Calculated volume per atom and minimum direct gap for crystals of space group I4/mmm

Calculated volume per atom and minimum direct gap for 6 crystals of space group I4/mmm. Method PBE, program SIESTA.

```
crystal  volume per atom (Å³)  minimum direct gap (eV)
Ca3H2I4                  39.9                    2.788
K2HgO2                   21.7                    1.984
BaCu2S2                  19.6                    0.586
SnPb2O4                  16.1                    1.725
Mg2ZnN2                  12.3                    0.517
Mg2SiO4                   9.5                    4.156
```

Of all entries, Ca3H2I4 has the largest volume per atom and Mg2SiO4 the smallest (39.9 Å³ and 9.5 Å³). No clear relation between minimum direct gap and volume per atom in this table.